**Comparing maximum zone-centre phonon frequency without LO shift and Poisson's ratio across crystals that contain silicon**

The table below lists the maximum zone-centre phonon frequency without LO shift and Poisson's ratio of 19 crystals that contain silicon, all calculated with MACE-MPA-0 in MACE 0.3.16.

| crystal | structure | max. phonon at Γ, no LO shift (cm⁻¹) | Poisson's ratio |
|---|---|---|---|
| Si3C2O10 | C2 | 1183.9 | 0.1597 |
| Hf2Si2SeS | P4mm | 294.5 | 0.2190 |
| Cr2WSi6 | C222 | 427.6 | 0.2256 |
| Ta2WSi4Ge2 | C2 | 356.6 | 0.2447 |
| HfSi2 | Fddd | 285.2 | 0.2493 |
| HfTaSi2 | R-3m | 342.4 | 0.2681 |
| Hf2SiN4 | Cc | 777.6 | 0.2775 |
| Mg2SiSnN4 | Pc | 740.1 | 0.2823 |
| FePdSi2 | P2_1 | 374.9 | 0.3140 |
| MnCd2SiO6 | Fm-3m | 752.4 | 0.3189 |
| CoPdSi2 | Pmn2_1 | 377.9 | 0.3199 |
| V4Ni4Si3Pb | P-43m | 321.8 | 0.3253 |
| Ni5Si3 | Cmmm | 420.3 | 0.3258 |
| Nb2PtSi2 | Immm | 437.0 | 0.3259 |
| PdPtSiGe | Pm | 331.6 | 0.3400 |
| MgSiAs2 | Pna2_1 | 374.1 | 0.3404 |
| Nb3Pt4WSi4 | Pm | 379.6 | 0.3598 |
| Co3PtRuSi10 | Imm2 | 377.5 | 0.4158 |
| VMoSi | half-Heusler | 258.4 | 0.4248 |

Knowing the Poisson's ratio of a crystal in this table does not tell us much about its maximum zone-centre phonon frequency without LO shift. Si3C2O10 comes out with the highest maximum zone-centre phonon frequency without LO shift in the table, 1183.9 cm⁻¹, while VMoSi has the lowest, 258.4 cm⁻¹. The Poisson's ratio is almost the same for FePdSi2 (0.3140) and MnCd2SiO6 (0.3189), while the maximum zone-centre phonon frequency without LO shift differs clearly: 374.9 cm⁻¹ against 752.4 cm⁻¹. Calculations like these do not tell us whether all of these crystals can actually be made, and some of them exist only on paper.